## The density, mean nearest-neighbour distance and band gap of crystals of space group I4/mmm that contain oxygen, as calculated

For 6 crystals of space group I4/mmm that contain oxygen, the density, mean nearest-neighbour distance and band gap were calculated with PBE+D3(BJ), using VASP, and are collected in the following table.

| crystal | density (g/cm³) | mean nearest-neighbour distance (Å) | band gap (eV) |
|---|---|---|---|
| Sr2MgCu2Bi2O8 | 6.98 | 2.143 | 0.00 |
| LiCuO | 4.30 | 1.873 | 1.39 |
| Sr2CaCu2Sb2O8 | 5.59 | 2.121 | 0.00 |
| NaCuO | 3.82 | 2.005 | 1.31 |
| KCuO | 3.37 | 2.123 | 1.29 |
| RbCuO | 4.20 | 2.173 | 1.19 |

When one element is exchanged for heavier members of the same group, as in LiCuO 1.39 eV, NaCuO 1.31 eV, KCuO 1.29 eV, RbCuO 1.19 eV, the band gap falls at each step. Where the band gap is larger, the mean nearest-neighbour distance is mostly smaller. This does not hold for RbCuO and Sr2CaCu2Sb2O8. The band gap of RbCuO is larger (1.19 eV against 0.00 eV), but its mean nearest-neighbour distance is larger, at 2.173 Å against 2.121 Å. As is usual for PBE+D3(BJ), the calculated band gaps are expected to be smaller than measured ones.